# Computed values for films that contain chlorine: electron affinity, surface energy, minimum direct gap and ionisation energy

Each row of the table is one of 9 films that contain chlorine. The electron affinity, surface energy, minimum direct gap and ionisation energy are given for each. The calculations used LDA and were run in Quantum ESPRESSO.

| crystal | crystal structure | film | electron affinity (eV) | surface energy (J/m²) | minimum direct gap (eV) | ionisation energy (eV) |
|---|---|---|---|---|---|---|
| Cs2TeCl6(111) | Fm-3m | 17.4 Å | 3.86 | 0.122 | 2.46 | 6.2 |
| Cs2GeCl6(111) | Fm-3m | 17.1 Å | 4.69 | 0.134 | 2.00 | 6.7 |
| CsICl2(11-20) | R-3m | 9.0 Å | 3.84 | 0.150 | 2.16 | 5.8 |
| RbKCl2(110) | P4/mmm | 9.4 Å | 1.47 | 0.168 | 4.82 | 6.3 |
| KAuCl4(100) | I4/mcm | 3.5 Å | 5.22 | 0.183 | 1.86 | 7.1 |
| K2ICl(11-20) | R-3m | 6.8 Å | 1.99 | 0.283 | 3.50 | 5.5 |
| Li5Br2Cl3(11-20) | R-3m | 3.6 Å | 2.17 | 0.334 | 4.65 | 6.8 |
| PbClF(100) | P4/nmm | 10.0 Å | 3.16 | 0.479 | 3.44 | 6.5 |
| YClO(101) | P4/nmm | 9.9 Å | 2.47 | 1.155 | 4.30 | 6.7 |

In this set, RbKCl2(110) has the largest minimum direct gap: 4.82 eV. KAuCl4(100) lies at the other end, with 1.86 eV. The minimum direct gap and the electron affinity tend to move in opposite directions in this table. A crystal with a larger minimum direct gap will most often have a smaller electron affinity. A few may break the pattern. Here is a case that breaks the rule. Cs2TeCl6(111) has a minimum direct gap of 2.46 eV, CsICl2(11-20) one of 2.16 eV. So the minimum direct gap is larger for Cs2TeCl6(111). Its electron affinity is 3.86 eV, though, and that is larger than 3.84 eV for CsICl2(11-20). Now group the crystals. Take the 3 that contain caesium. Their minimum direct gap averages 2.21 eV. For the rest, the average is 3.76 eV.